### Crystals that contain indium: elastic constant C11 and volume per atom

The 14 crystals that contain indium in the table below are compared by their elastic constant C11 and volume per atom, which were computed with MACE 0.3.16 at the MACE-MPA-0 level.

```json
[
  {"crystal": "Sc4InN5", "structure": "R-3m", "C11 (GPa)": 391.4, "volume per atom (Å³)": 11.8},
  {"crystal": "GaInCu2Pd2", "structure": "P-6m2", "C11 (GPa)": 195.0, "volume per atom (Å³)": 15.2},
  {"crystal": "MgHfIn2O6", "structure": "P-6m2", "C11 (GPa)": 177.4, "volume per atom (Å³)": 13.1},
  {"crystal": "In2Ni3Ag", "structure": "P6/mmm", "C11 (GPa)": 135.6, "volume per atom (Å³)": 17.3},
  {"crystal": "In3B2As3P2", "structure": "R3m", "C11 (GPa)": 105.0, "volume per atom (Å³)": 22.0},
  {"crystal": "In2CS", "structure": "P3m1", "C11 (GPa)": 86.4, "volume per atom (Å³)": 21.0},
  {"crystal": "Al3In", "structure": "Cu3Au type", "C11 (GPa)": 74.5, "volume per atom (Å³)": 18.8},
  {"crystal": "InAuTe2", "structure": "R3m", "C11 (GPa)": 72.6, "volume per atom (Å³)": 35.6},
  {"crystal": "InPbSe2", "structure": "P4/mmm", "C11 (GPa)": 69.6, "volume per atom (Å³)": 28.1},
  {"crystal": "SrLiIn3P4", "structure": "P-43m", "C11 (GPa)": 69.1, "volume per atom (Å³)": 26.8},
  {"crystal": "Li6In5Cd", "structure": "P3m1", "C11 (GPa)": 67.3, "volume per atom (Å³)": 19.9},
  {"crystal": "In2Ag3Sn", "structure": "P4/mmm", "C11 (GPa)": 64.6, "volume per atom (Å³)": 21.7},
  {"crystal": "InSn3", "structure": "I-42d", "C11 (GPa)": 56.3, "volume per atom (Å³)": 28.3},
  {"crystal": "In2CdGeBi4", "structure": "I-42m", "C11 (GPa)": 39.9, "volume per atom (Å³)": 37.6}
]
```

There is a tendency in the table for a larger volume per atom to go together with a lower elastic constant C11, even if not every crystal fits it. When InAuTe2 and In2Ag3Sn are compared, the tendency is reversed: InAuTe2 has the larger volume per atom, 35.6 Å³ against 21.7 Å³, yet its elastic constant C11 is higher, 72.6 GPa against 64.6 GPa. The two ends of the range of elastic constant C11 are Sc4InN5, with the highest elastic constant C11 of 391.4 GPa, and In2CdGeBi4, with the lowest elastic constant C11 of 39.9 GPa.